## Crystals of space group P3m1 that contain iodine: elastic constant C13, elastic constant C33 and maximum zone-centre phonon frequency without LO shift

Here are 10 crystals of space group P3m1 that contain iodine with their elastic constant C13, elastic constant C33 and maximum zone-centre phonon frequency without LO shift. Every value comes from a PET-OMat-S calculation in UPET.

<table>
<tr><th>crystal</th><th>C13 (GPa)</th><th>C33 (GPa)</th><th>max. phonon at Γ, no LO shift (cm⁻¹)</th></tr>
<tr><td>Co2IN</td><td>47</td><td>70.1</td><td>641.29</td></tr>
<tr><td>CoNiPI</td><td>17</td><td>25.3</td><td>398.26</td></tr>
<tr><td>Mg2AsI</td><td>18</td><td>76.2</td><td>291.13</td></tr>
<tr><td>MnNiPI</td><td>7</td><td>61.4</td><td>285.31</td></tr>
<tr><td>MnZnPI</td><td>-10</td><td>39.2</td><td>244.69</td></tr>
<tr><td>MnCdPI</td><td>22</td><td>86.0</td><td>224.49</td></tr>
<tr><td>Ca2SbI</td><td>15</td><td>48.2</td><td>205.86</td></tr>
<tr><td>Zn2AsI</td><td>24</td><td>90.1</td><td>169.50</td></tr>
<tr><td>CuAuI2</td><td>28</td><td>67.2</td><td>142.50</td></tr>
<tr><td>Ba2SbI</td><td>13</td><td>32.8</td><td>107.57</td></tr>
</table>

There is no clear pattern between elastic constant C13 and maximum zone-centre phonon frequency without LO shift across these crystals. The maximum zone-centre phonon frequency without LO shift spans from Ba2SbI, at 107.57 cm⁻¹, to Co2IN, at 641.29 cm⁻¹.